Calculated effective hole mass, mean nearest-neighbour distance and effective electron mass for crystals that contain sodium

The table holds the effective hole mass, mean nearest-neighbour distance and effective electron mass of 11 crystals that contain sodium. All values are my own calculations with PBE, run in VASP.

```
crystal     structure  hole mass (mₑ)  mean nearest-neighbour distance (Å)  electron mass (mₑ)
NaSnBr2F       P4/mmm             0.1                               2.8424                0.51
Na2MnZnP2       P-4m2             0.4                               2.6454                0.48
NaLaTeSe          R3m             0.6                               3.1224                0.60
NaCuHgI4         P222             1.0                               2.7376                0.30
K2Na2GeSe4       Fddd             1.0                               2.7124                0.25
NaAgSe         I4/mmm             1.0                               2.6169                0.35
Na3AgI4         P-43m             1.3                               2.9652                0.33
Na2SrSnO4       P-6m2             2.8                               2.1897                0.44
NaLi7O4          R-3m             3.2                               1.8399                0.49
Na2WO4           Cmcm             4.0                               1.9532                0.65
Na2WO4         spinel             4.5                               1.9847                0.54
```

In this set the mean nearest-neighbour distance is smallest for NaLi7O4 (1.8399 Å) and largest for NaLaTeSe (3.1224 Å). As a rule, a larger mean nearest-neighbour distance goes with a smaller effective hole mass in this table. An exception I find is Na3AgI4, whose mean nearest-neighbour distance (2.9652 Å) is larger than that of Na2MnZnP2 (2.6454 Å) while its effective hole mass (1.3 mₑ) is larger than that of Na2MnZnP2 (0.4 mₑ).